# Worked example: density of states near the Fermi level, volume per atom and formation energy of crystals that contain carbon

Using the unnamed code with HSE06, density of states near the Fermi level, volume per atom and formation energy were computed for 11 crystals that contain carbon, and these values make up the table below. Not all of the crystals here need be makeable, and calculations of this kind cannot settle that. Some exist only on paper.

| crystal | structure | DOS within 0.2 eV of the Fermi level (states/eV per atom) | volume per atom (Å³) | formation energy (eV/atom) |
|---|---|---|---|---|
| Mg2Sc6C | Fm-3m | 0.54 | 21.9 | -0.266 |
| Sc2GaC | P6_3/mmc | 0.33 | 17.3 | -0.665 |
| Hf2GaC | R-3m | 0.23 | 16.3 | -0.837 |
| HfTa2SiC4 | P3m1 | 0.42 | 13.5 | -0.065 |
| Hf3C2N | I4/mmm | 0.16 | 12.2 | -1.362 |
| V2GaC | R-3m | 0.42 | 11.7 | -0.559 |
| ZrTaCN | R3m | 0.25 | 11.5 | -1.217 |
| TaC | rock salt | 0.26 | 11.0 | -0.744 |
| HfTi2C3 | Immm | 0.10 | 10.9 | -0.978 |
| Ti2Nb2CN3 | P4mm | 0.32 | 10.1 | -1.325 |
| TiVCN | P4mm | 0.32 | 9.1 | -1.114 |

The formation energy ranges from -1.362 eV/atom for Hf3C2N up to -0.065 eV/atom for HfTa2SiC4. As a rule, though not without exceptions, a higher formation energy goes together with a higher density of states near the Fermi level in this table. Hf2GaC runs against this trend. Its formation energy is higher than that of Ti2Nb2CN3 (-0.837 eV/atom against -1.325 eV/atom), yet its density of states near the Fermi level is lower (0.23 states/eV per atom against 0.32 states/eV per atom).